### The band gap, effective hole mass and effective electron mass of crystals of three elements

For 14 crystals of three elements, the band gap, effective hole mass and effective electron mass were calculated with PBE+D3(BJ) using SIESTA, and the results are given in the following table. Prior to these calculations, PBEsol had been used to relax the crystal structures. The band gaps obtained here with PBE+D3(BJ) were likely to underestimate the measured ones, as is typical for this method.

```
crystal    structure  band gap (eV)  hole mass (mₑ)  electron mass (mₑ)
Si5GeN8           Pm          4.045             1.1                0.52
Na2GeO2   P2_12_12_1          2.741             2.1                1.38
Mg2SiO4        P-3m1          4.761             3.4                0.40
Ga5CuS8        P-42m          1.163             1.3                0.20
InAuS3          C2/c          0.379             1.0                0.51
Al4SnO8         C2/m          3.477             4.5                0.41
Al3InO6           R3          3.727             2.2                0.36
Na2PbO2   P2_12_12_1          2.223             1.1                0.97
Si3PbC4        P-43m          2.042             0.6                0.57
Ge3SnO8         Immm          0.985             1.3                0.20
Mg3ZnSe4        R-3m          1.079             0.6                0.26
MgCd4Se5       I-4m2          1.082             0.3                0.10
CuAgO           Cmcm          0.758             0.9                3.46
Si4SnC5          R3m          0.728             0.6                0.37
```

Knowing the effective electron mass of a crystal in this table gave little indication of its band gap. No crystal in the table exceeded CuAgO in effective electron mass (3.46 mₑ), and none fell below MgCd4Se5 (0.10 mₑ). For Si5GeN8 and InAuS3, the effective electron mass was close (0.52 mₑ and 0.51 mₑ), whereas the band gap was not: 4.045 eV for Si5GeN8 and 0.379 eV for InAuS3.